Elastic constant C12 and Poisson's ratio of crystals of space group P4/mmm that contain ruthenium

For 8 crystals of space group P4/mmm that contain ruthenium, the table gives the elastic constant C12 and Poisson's ratio that PBEsol calculations in the unnamed plane-wave code yield.

```json
[
  {"crystal": "Ti5Ru3", "C12 (GPa)": 102, "Poisson's ratio": 0.28},
  {"crystal": "NbAl2Ru3", "C12 (GPa)": 135, "Poisson's ratio": 0.29},
  {"crystal": "CoRu", "C12 (GPa)": 140, "Poisson's ratio": 0.25},
  {"crystal": "Ru2WMo", "C12 (GPa)": 140, "Poisson's ratio": 0.32},
  {"crystal": "Ta2Al5Ru", "C12 (GPa)": 150, "Poisson's ratio": 0.28},
  {"crystal": "Nb2RuMo", "C12 (GPa)": 169, "Poisson's ratio": 0.32},
  {"crystal": "Ta5RuW4", "C12 (GPa)": 199, "Poisson's ratio": 0.34},
  {"crystal": "Cu2RuMo", "C12 (GPa)": 220, "Poisson's ratio": 0.35}
]
```

Of all entries, Cu2RuMo has the highest elastic constant C12, at 220 GPa, and Ti5Ru3 the lowest elastic constant C12, at 102 GPa. Crystals with a higher elastic constant C12 mostly have a higher Poisson's ratio as well. Compare CoRu with Ti5Ru3: the elastic constant C12 is 140 GPa for CoRu and 102 GPa for Ti5Ru3, while the Poisson's ratio is 0.25 and 0.28. So the crystal with the higher elastic constant C12 here has the lower Poisson's ratio.